**Worked example: band gaps of crystals of two elements**

The band gaps of 10 crystals of two elements appear in the table that follows. They come from calculations with revPBE, carried out in VASP 6.6.1. The mean atomic mass is simply worked out from the formula, and so stands apart from the calculated values.

| crystal | structure | band gap (eV) | mean atomic mass (u) |
|---|---|---|---|
| BiTe | rock salt | 0.0 | 168 |
| SnSe | rock salt | 0.4 | 99 |
| Sn3Te | I4/mmm | 0.0 | 121 |
| Sn3Se | Cu3Au type | 0.0 | 109 |
| CeO2 | fluorite | 1.8 | 57 |
| ZrB | rock salt | 0.0 | 51 |
| PbO2 | fluorite | 0.0 | 80 |
| MoSi2 | P6_222 | 0.6 | 51 |
| MgS | rock salt | 2.8 | 28 |
| KCl | CsCl type | 4.5 | 37 |

Crystals with a higher mean atomic mass tend, on the whole, to have a smaller band gap. Compare SnSe with ZrB. The mean atomic mass of SnSe is higher (99 u against 51 u), while its band gap is larger (0.4 eV against 0.0 eV).

Band gaps calculated with revPBE are usually smaller than measured ones.